### Calculated Fermi velocities for crystals of space group R-3m

Calculations with LDA in GPAW gave the Fermi velocities listed here. The table holds 11 crystals of space group R-3m. The crystal structures were relaxed beforehand with PBE. Unlike the other columns, the mean atomic mass is not computed. The formula gives it.

\begin{tabular}{lrr}
\hline
crystal & mean atomic mass (u) & mean Fermi velocity (×10⁵ m/s) \\
\hline
AlAuTe2 & 120 & 7.205 \\
AlW & 105 & 5.861 \\
AlAgTe2 & 98 & 5.258 \\
AlCuTe2 & 86 & 5.674 \\
ZnNiSe2 & 71 & 4.972 \\
TaCrC2 & 64 & 2.859 \\
NiCu & 61 & 3.347 \\
NaVSe2 & 58 & 0.872 \\
FeNi & 57 & 3.304 \\
NbCrC2 & 42 & 2.703 \\
MgSiP2 & 29 & 5.655 \\
\hline
\end{tabular}

Compare Fermi velocity and mean atomic mass. In most cases, the crystal with the higher Fermi velocity also has the higher mean atomic mass. MgSiP2 and TaCrC2 are one exception. The Fermi velocity of MgSiP2 is higher (5.655 ×10⁵ m/s against 2.859 ×10⁵ m/s). But its mean atomic mass is lower (29 u against 64 u). Consider the 4 crystals that contain aluminium. On average their Fermi velocity is 6.000 ×10⁵ m/s. The remaining crystals average 3.387 ×10⁵ m/s. Going down a group gives this series: AlCuTe2 5.674 ×10⁵ m/s, AlAgTe2 5.258 ×10⁵ m/s, AlAuTe2 7.205 ×10⁵ m/s. The Fermi velocity shows no steady trend. AlAuTe2 has the highest Fermi velocity, at 7.205 ×10⁵ m/s. NaVSe2 has the lowest, at 0.872 ×10⁵ m/s.